This table holds 8 point defects in crystals that contain ruthenium. Its columns give the outward shift of the neighbours and defect formation energy. All values came from PET-OMAD-S calculations in UPET 0.3.1.

\begin{tabular}{lrrrr}
\hline
crystal & crystal structure & defect & mean outward shift of neighbours (Å) & defect formation energy (eV) \\
\hline
Ru3Re & P6\_3/mmc & Re vacancy, cell of 23 atoms & -0.011 & 3.609 \\
TiNbRu2 & P4/mmm & Ru-on-Ti antisite, cell of 32 atoms & 0.096 & 2.598 \\
LaRu2P2 & I4/mmm & P-on-Ru antisite, cell of 25 atoms & 0.106 & 2.244 \\
La7PdRuTe2 & Cm & La vacancy (site 7 of 7), cell of 32 atoms & 0.277 & 1.459 \\
RuW & WC type & W-on-Ru antisite, cell of 36 atoms & 0.023 & 0.575 \\
Al4CuRu & R-3m & Cu-on-Ru antisite, cell of 24 atoms & 0.013 & 0.195 \\
PtRu3 & Cu3Au type & Pt-on-Ru antisite, cell of 32 atoms & 0.025 & -0.030 \\
LuRu3C & Cmmm & Lu-on-Ru antisite (site 1 of 2), +2.4\% biaxial strain in the (110) plane, cell of 30 atoms & 0.162 & -0.444 \\
\hline
\end{tabular}

Defect formation energy and outward shift of the neighbours showed no clear relation in this table. The highest defect formation energy belonged to the Re vacancy in Ru3Re. It came to 3.609 eV. The lowest belonged to the Lu-on-Ru antisite in LuRu3C, at -0.444 eV.